Using r2SCAN in the unnamed code, we calculated the c-axis product of resistivity and mean free path and elastic constant C12 of 7 crystals that contain silicon, which the table below summarizes.

```
crystal            c-axis product of resistivity and mean free path (×10⁻¹⁶ Ω m²)  C12 (GPa)
SrSi2 (CdI2 type)                                                            56.5      46.33
VWSi4 (P4/mmm)                                                               30.6     148.03
TiMoSi (P3m1)                                                                25.3     118.51
ScIrSi3 (I4mm)                                                               18.6      93.17
ZrNbSi2 (R-3m)                                                               18.5      76.59
Nb2Si (CdI2 type)                                                            16.0     106.73
IrRuSiGe (P4mm)                                                               9.8     118.51
```

The elastic constant C12 and the c-axis product of resistivity and mean free path show no clear relation in this set.